### Point defects in crystals that contain tungsten: change in volume per atom and density of states near the Fermi level

For 14 point defects in crystals that contain tungsten, we calculated the change in volume per atom and density of states near the Fermi level with rev-vdW-DF2 in VASP, and the results are collected in the table below.

| crystal | crystal structure | defect | change in volume (%) | DOS within 0.4 eV of the Fermi level (states/eV per atom) |
|---|---|---|---|---|
| WMoTe4 | Pmn2_1 | 6.25% As | -2.08 | 0.32 |
| PtWTeS3 | P3m1 | Fe-doped, cell of 24 atoms | -1.27 | 0.60 |
| TaWTe4 | P-6m2 | 25% I | -0.64 | 0.85 |
| TiWTe4 | P-6m2 | Sb-doped, cell of 24 atoms | -0.55 | 0.58 |
| WSnSe4 | P-6m2 | Nb-doped, cell of 24 atoms | -0.41 | 0.37 |
| TaW3Se8 | P-6m2 | Mo-doped, cell of 36 atoms | -0.05 | 0.23 |
| ZrWTe2Se2 | P3m1 | Ga-doped, cell of 24 atoms | 1.27 | 0.21 |
| NbWTe2S2 | P-6m2 | Ga-doped, cell of 24 atoms | 1.39 | 0.47 |
| WAsI | Pm | 12.5% Nb | 1.46 | 0.50 |
| NbW2MoSe8 | P-6m2 | 12.5% Bi | 2.31 | 0.36 |
| NbWSe4 | P-3m1 | 16.7% Bi | 2.51 | 0.36 |
| W2Te3S | Pm | 12.5% Sb | 2.66 | 0.38 |
| VWTe2S2 | P-6m2 | In-doped, cell of 24 atoms | 4.29 | 0.62 |
| TaWS4 | P-6m2 | 25% Sb | 5.84 | 0.63 |

The density of states near the Fermi level and the change in volume per atom do not appear to be related in any systematic way here. Among the crystals listed, the largest change in volume per atom is found for TaWS4 with 25% Sb, at 5.84 %, while WMoTe4 with 6.25% As has the smallest, at -2.08 %. The 5 crystals that contain sulfur have a mean change in volume per atom of 2.58 %, compared with 0.42 % for the rest.